Computed mean nearest-neighbour distance and density across crystals that contain gold

Calculations with SIESTA at the PBE level have now been completed for 12 crystals that contain gold, and the table gives their mean nearest-neighbour distance and density.

| crystal | mean nearest-neighbour distance (Å) | density (g/cm³) |
|---|---|---|
| K5NaAu2O2 (I4/mmm) | 2.74 | 3.8 |
| KLi2AuO2 (I4mm) | 2.12 | 5.2 |
| NaAu (CsCl type) | 3.01 | 8.7 |
| Au2S (Pn-3m) | 2.31 | 9.3 |
| InAuSn (P3m1) | 2.87 | 9.6 |
| Cu3Ag2Au (Fmm2) | 2.50 | 10.3 |
| In3CuAu2PdSn (Pm) | 2.77 | 10.4 |
| BaAu4P2 (R-3m) | 2.69 | 10.9 |
| Au5HgSbO6 (P-31c) | 2.16 | 11.7 |
| InAu (P4/mmm) | 3.05 | 11.9 |
| ZnNiAuPd (P4/nmm) | 2.63 | 12.4 |
| AuPd2Sn (Ama2) | 2.80 | 12.5 |

Across these crystals, mean nearest-neighbour distance does not follow density in any obvious way. At 12.5 g/cm³, the density of AuPd2Sn is the highest in the set, while K5NaAu2O2 comes lowest with 3.8 g/cm³.

Volumes from PBE are usually slightly larger than measured ones, which makes the densities slightly too low.